I calculated the maximum zone-centre phonon frequency without LO shift and Poisson's ratio of 8 crystals that contain silicon with SevenNet-l3i5 in SevenNet 0.13.0. The results are in the table.

```
crystal      structure  max. phonon at Γ, no LO shift (cm⁻¹)  Poisson's ratio
TiSiO4          I4_1md                                   841             0.28
Mg2SiSnN4           C2                                   780             0.28
HfSi4C5            I-4                                   764             0.29
LiSiBSe4           I-4                                   585             0.26
ZrHfSiC            R3m                                   516             0.28
Cu3Si2GeP6          C2                                   472             0.36
Ni3IrSi4            Pm                                   380             0.37
ZrHf3Si2Ge2         Pm                                   342             0.30
```

As a tendency, a higher Poisson's ratio goes with a lower maximum zone-centre phonon frequency without LO shift. Compare TiSiO4 with LiSiBSe4: Poisson's ratio 0.28 against 0.26, maximum zone-centre phonon frequency without LO shift 841 cm⁻¹ against 585 cm⁻¹. The Poisson's ratio of TiSiO4 is higher, and still its maximum zone-centre phonon frequency without LO shift is higher. The maximum zone-centre phonon frequency without LO shift is highest for TiSiO4 (841 cm⁻¹) and lowest for ZrHf3Si2Ge2 (342 cm⁻¹).